Listed below are 13 crystals that contain magnesium with their elastic constant C13, mean nearest-neighbour distance, elastic constant C33 and Debye temperature. All values were computed with MACE-MPA-0 using MACE.

| crystal | structure | C13 (GPa) | mean nearest-neighbour distance (Å) | C33 (GPa) | elastic Debye temperature (K) |
|---|---|---|---|---|---|
| MgCdO2 | P4/mmm | 101.7 | 2.2882 | 204 | 479.23 |
| Mg2Mn3AlSe8 | R-3m | 38.7 | 2.5831 | 98 | 227.40 |
| MgCdS2 | P-3m1 | 44.3 | 2.6715 | 168 | 284.21 |
| MgHfAl2O6 | R3 | 82.0 | 1.9184 | 259 | 612.51 |
| Mg2Zn2HgO5 | R3m | 70.0 | 2.0181 | 200 | 340.13 |
| CaMgS2 | R-3m | 37.9 | 2.6987 | 126 | 484.77 |
| MgHgS2 | P-4m2 | 45.1 | 2.5068 | 65 | 217.05 |
| Mg2ZnHgO4 | P4mm | 93.2 | 2.0844 | 117 | 354.83 |
| MgZn4O5 | R3m | 81.9 | 2.0011 | 215 | 429.34 |
| Mg2Hg2SeS3 | R3m | 32.3 | 2.5213 | 82 | 205.60 |
| MgSnTe2 | P4/mmm | 18.3 | 3.1028 | 74 | 206.28 |
| Mg4CdO5 | R-3m | 75.5 | 2.1574 | 294 | 659.77 |
| MgAlInO4 | R3m | 104.1 | 1.9602 | 257 | 552.99 |

No crystal in the table exceeds MgSnTe2 in mean nearest-neighbour distance (3.1028 Å), and none falls below MgHfAl2O6 (1.9184 Å). The table shows a broad inverse relation between elastic constant C13 and mean nearest-neighbour distance: a higher elastic constant C13 usually accompanies a smaller mean nearest-neighbour distance. An exception is MgCdO2: its elastic constant C13 is higher than that of Mg2Zn2HgO5 (101.7 GPa against 70.0 GPa), yet its mean nearest-neighbour distance is larger (2.2882 Å against 2.0181 Å).